**Results for point defects in crystals that contain palladium: maximum shift of a host atom, defect formation energy, outward shift of the neighbours and density of states near the Fermi level**

Here are the maximum shift of a host atom, defect formation energy, outward shift of the neighbours and density of states near the Fermi level I got for 11 point defects in crystals that contain palladium. All values were calculated in the unnamed code with PBEsol.

```
crystal,crystal structure,defect,max. shift of a host atom (Å),defect formation energy (eV),mean outward shift of neighbours (Å),DOS within 0.4 eV of the Fermi level (states/eV per atom)
AuPd2Te6,P-31m,"Pd-on-Te antisite, cell of 27 atoms",0.40,0.4,-0.07,0.49
Mg2Pd3Si,R-3m,"Si vacancy, cell of 23 atoms",0.07,2.7,0.01,0.34
Pd2Si,Pnma,"Pd-on-Si antisite, cell of 24 atoms",0.48,0.5,0.15,0.33
La3Pd4,R-3,"Pd vacancy (site 1 of 3), cell of 27 atoms",0.09,1.3,-0.01,0.65
LaPd5,P6/mmm,"La-on-Pd antisite (6-fold site), cell of 36 atoms",0.29,-1.3,0.08,0.63
PdTe,P4_2/m,"Te-on-Pd antisite (site 2 of 3), cell of 32 atoms",0.32,0.4,0.32,0.36
ZnPdRuPb,P4mm,"Pd-on-Zn antisite, cell of 32 atoms",0.16,0.7,0.02,0.54
Rb2AgPdF6,I4/mmm,"F vacancy, cell of 29 atoms",0.26,2.7,-0.20,0.22
Pd4Mo,R-3m,"Mo vacancy, cell of 34 atoms",0.08,1.2,-0.03,1.12
HfPd3,P6_3/mmc,"Pd-on-Hf antisite (site 2 of 2), cell of 32 atoms",0.04,4.6,0.00,0.30
FePd3,Cu3Au type,"Fe-on-Pd antisite, cell of 32 atoms",0.05,0.5,-0.03,0.94
```

The maximum shift of a host atom and the defect formation energy tended to move in opposite directions: where the maximum shift of a host atom was larger, the defect formation energy was mostly lower. This did not hold for the F vacancy in Rb2AgPdF6 compared with the Fe-on-Pd antisite in FePd3. With a larger maximum shift of a host atom of 0.26 Å against 0.05 Å, the F vacancy in Rb2AgPdF6 still had a higher defect formation energy, 2.7 eV against 0.5 eV. The lowest defect formation energy belonged to the La-on-Pd antisite in LaPd5 (-1.3 eV) and the highest defect formation energy to the Pd-on-Hf antisite in HfPd3 (4.6 eV). All defects were treated as neutral, with energies referenced to exchanging atoms with the pure elements.